For 9 films with (100) faces that contain antimony, the mean nearest-neighbour distance and work function were calculated with LDA in SIESTA 5.4.2 and are given in the table.

```
crystal         crystal structure                    film  mean nearest-neighbour distance (Å)  work function (eV)
Ca4SbPO(100)                 I4mm                  11.3 Å                                2.504               2.636
Li3Cu3Sb2(100)                  –  9 Å, Li at the surface                                2.542               3.557
TiGaSb(100)                  Fdd2                   7.9 Å                                2.649               4.229
InSb(100)                   I-4m2                  17.4 Å                                2.957               4.343
Cu3Sb(100)                      –  9 Å, Cu at the surface                                2.518               4.570
Cu3Ag3Sb2(100)                  –  9 Å, Ag at the surface                                2.645               4.619
OsSb2(100)                   Pnnm                  14.9 Å                                2.593               4.630
PdBiSb(100)                   P-1                   8.0 Å                                2.705               4.665
SbO2(100)                    C2/c                   8.7 Å                                2.009               7.219
```

Mean nearest-neighbour distance does not follow work function in any clear way across these crystals. Of all entries, InSb(100) has the largest mean nearest-neighbour distance, at 2.957 Å, and SbO2(100) the smallest, at 2.009 Å.